Crystals that contain palladium: degree of spin polarisation near the Fermi level and density of states near the Fermi level

Listed below are the degree of spin polarisation near the Fermi level and density of states near the Fermi level of 14 crystals that contain palladium, as calculated in VASP with LAK. The crystal structures used in these calculations had previously been relaxed with PBE. Whereas the other quantities were calculated, the mean atomic mass is fixed by the chemical formula.

| crystal | degree of spin polarisation (%) | DOS within 0.2 eV of the Fermi level (states/eV per atom) | mean atomic mass (u) |
|---|---|---|---|
| Fe3PdN (Pm-3m) | 88 | 0.560 | 57.59 |
| NiPd3 (Cu3Au type) | 77 | 1.206 | 94.49 |
| Ni7Pd (Fm-3m) | 73 | 0.919 | 64.66 |
| CoNiPd (I4mm) | 71 | 0.873 | 74.68 |
| Fe5Pd3Pt2 (R-3m) | 69 | 0.818 | 98.86 |
| Fe2Ag3Pd3 (P4mm) | 68 | 0.775 | 94.32 |
| Co2PdRuGe2 (P-6m2) | 63 | 1.009 | 78.44 |
| MnCoPd2 (Pmmm) | 63 | 0.644 | 81.68 |
| MnPdAs (P-62m) | 59 | 0.284 | 78.76 |
| FePdPt (Imm2) | 53 | 0.497 | 119.12 |
| MnPd3 (I4/mmm) | 53 | 0.602 | 93.55 |
| Fe2Ni3Pd2Ru (Pmm2) | 40 | 0.481 | 75.21 |
| Fe2CoNi4Pd (C2/m) | 35 | 0.394 | 63.98 |
| NiPd (R-3m) | 30 | 0.364 | 82.56 |

The density of states near the Fermi level and the degree of spin polarisation near the Fermi level tend to increase together: crystals with a higher density of states near the Fermi level mostly show a higher degree of spin polarisation near the Fermi level. Compared with Fe3PdN, Co2PdRuGe2 has the higher density of states near the Fermi level (1.009 states/eV per atom against 0.560 states/eV per atom) and nevertheless the lower degree of spin polarisation near the Fermi level (63 % against 88 %), contrary to the tendency. Of the crystals in the table, Fe3PdN has the highest degree of spin polarisation near the Fermi level (88 %) and NiPd the lowest (30 %).

Calculations of this kind do not establish whether all of these crystals can be synthesised, and some of them exist only on paper.